I calculated the effective hole mass, band gap and effective electron mass of 11 crystals of three elements with PBEsol+D3(BJ), using GPAW, and collect the results in the table below. For the geometries, I used structures relaxed beforehand with a different method, r2SCAN.

\begin{tabular}{lrrrr}
\hline
crystal & structure & hole mass (mₑ) & band gap (eV) & electron mass (mₑ) \\
\hline
ZnSiCl6 & P3 & 3.4 & 1.837 & 1.175 \\
SrSnO3 & P6\_3mc & 2.0 & 2.398 & 0.359 \\
ZnGe2O3 & C2/m & 1.2 & 1.880 & 1.043 \\
Al2SeS2 & Imm2 & 0.8 & 1.129 & 0.398 \\
MgCdSe2 & P3m1 & 0.4 & 1.161 & 0.123 \\
Al5SbAs4 & Imm2 & 0.3 & 0.836 & 0.318 \\
Al2SbAs & Pmn2\_1 & 0.3 & 0.823 & 0.339 \\
Zn4BeSe5 & I-4 & 0.3 & 1.663 & 0.119 \\
In2CdSe4 & I-4 & 0.3 & 0.918 & 0.109 \\
Zn5HgTe6 & Pm & 0.1 & 0.657 & 0.057 \\
Ga5As3P2 & Imm2 & 0.1 & 0.955 & 0.060 \\
\hline
\end{tabular}

As a rule, though not without exception, a crystal with a larger effective hole mass also has a larger effective electron mass here. I find a departure from this tendency in MgCdSe2 and Al2SbAs. The effective hole mass is 0.4 mₑ for MgCdSe2 and 0.3 mₑ for Al2SbAs, so it is larger for MgCdSe2, yet the effective electron mass of MgCdSe2, 0.123 mₑ, is smaller than the 0.339 mₑ of Al2SbAs.